We ran PBE+U calculations in the unnamed code for 10 crystals that contain zirconium and report their minimum optical phonon frequency and band gap in the following table.

```
crystal              min. optical phonon at Γ (cm⁻¹)  band gap (eV)
Li2ZrWO6 (P4/m)                               -259.8          2.184
LiLaZrTiO6 (P2/m)                             -234.3          2.306
KLaZrTiO6 (P2/m)                              -184.2          2.392
ZrTi2Pb3O9 (P4/mmm)                           -166.1          2.206
Zr2TiSiO8 (Cmm2)                               -65.3          2.346
Zr2HfSiO8 (Cmm2)                               -33.9          2.566
Sr2ZrNbO6 (P4/mmm)                              27.2          0.000
ZrHfO4 (P-4m2)                                  50.0          4.268
La2ZrPbO6 (R-3)                                 72.2          2.611
ZrGeO4 (Cmmm)                                  132.8          1.322
```

The highest minimum optical phonon frequency belongs to ZrGeO4, at 132.8 cm⁻¹. The lowest belongs to Li2ZrWO6, at -259.8 cm⁻¹. No clear tendency links the band gap to the minimum optical phonon frequency in this table. Although the band gap of LiLaZrTiO6 (2.306 eV) is close to that of Zr2TiSiO8 (2.346 eV), their minimum optical phonon frequency differs clearly, -234.3 cm⁻¹ for LiLaZrTiO6 and -65.3 cm⁻¹ for Zr2TiSiO8.

By convention, the table lists imaginary phonon frequencies as negative numbers. If any appear, the structure in its present form is not stable.